This table contains 7 crystals of space group I4_1/amd that contain tin. Their lattice parameter a and density of states near the Fermi level were not taken from experiment but calculated with PBEsol in GPAW 26.7.0.

| crystal | a (Å) | DOS within 0.2 eV of the Fermi level (states/eV per atom) |
|---|---|---|
| Ge2Sn | 4.2177 | 0.081 |
| Li2AgSn2 | 4.5526 | 0.245 |
| AgAu2Sn2 | 5.0696 | 0.346 |
| AgSn | 4.2899 | 0.359 |
| Sn2P | 5.4845 | 0.369 |
| Sn2N | 5.0360 | 0.412 |
| Sn | 5.8112 | 0.467 |

Among the listed crystals, the lattice parameter a of Sn is largest and that of Ge2Sn is smallest, with 5.8112 Å and 4.2177 Å respectively. A tendency is seen for the density of states near the Fermi level to be higher where the lattice parameter a is larger. One deviation is found for Li2AgSn2 and AgSn. The lattice parameter a is 4.5526 Å for Li2AgSn2 and 4.2899 Å for AgSn, while the density of states near the Fermi level is 0.245 states/eV per atom and 0.359 states/eV per atom, so the density of states near the Fermi level of Li2AgSn2 is lower despite its larger lattice parameter a.